Debye temperature and Poisson's ratio in crystals that contain tantalum

For 17 crystals that contain tantalum, the table gives the Debye temperature and Poisson's ratio as calculated with PET-OMAD-S in UPET. The formula gives the mean atomic mass directly, independent of the calculations.

```
crystal             elastic Debye temperature (K)  mean atomic mass (u)  Poisson's ratio
TaIr3 (Cu3Au type)                            417                 189.4           0.2377
TaW (Fd-3m)                                   252                 182.4           0.3690
Ta3Nb (P4/mmm)                                159                 158.9           0.4361
Ti2TaBi (P4/mmm)                              241                 121.4           0.3433
HfTa3C4 (P4/mmm)                              498                  96.2           0.2634
Ta6VC7 (Immm)                                 519                  87.2           0.2735
Ti2TaVMo2 (Pmma)                              319                  86.6           0.3628
ZrTaV4 (Cm)                                   220                  79.3           0.4287
TaMoC2 (P-3m1)                                627                  75.2           0.2367
TaNbCN (P3m1)                                 577                  75.0           0.2634
TaNbC2 (Pm)                                   496                  74.5           0.3036
HfTa3B8 (P6/mmm)                              623                  67.3           0.2062
TaNb3N4 (Pmm2)                                649                  64.5           0.2400
TaNb2VC4 (I-4m2)                              612                  58.2           0.2780
TiTaNb2C4 (I-4m2)                             624                  57.8           0.2624
TaV2MoC4 (C2/m)                               649                  53.4           0.2704
YTaB4 (Pmmm)                                  709                  52.2           0.1655
```

Crystals with a higher mean atomic mass mostly have a lower Debye temperature. TaIr3 and ZrTaV4 break the tendency. The mean atomic mass is higher for TaIr3 (189.4 u, against 79.3 u), while the Debye temperature is higher for TaIr3 (417 K, against 220 K).

Splitting the table, we find a mean Debye temperature of 575 K among the 8 crystals that contain carbon and 399 K among the remaining ones. YTaB4 has the highest Debye temperature in the table, 709 K, and Ta3Nb has the lowest Debye temperature, 159 K.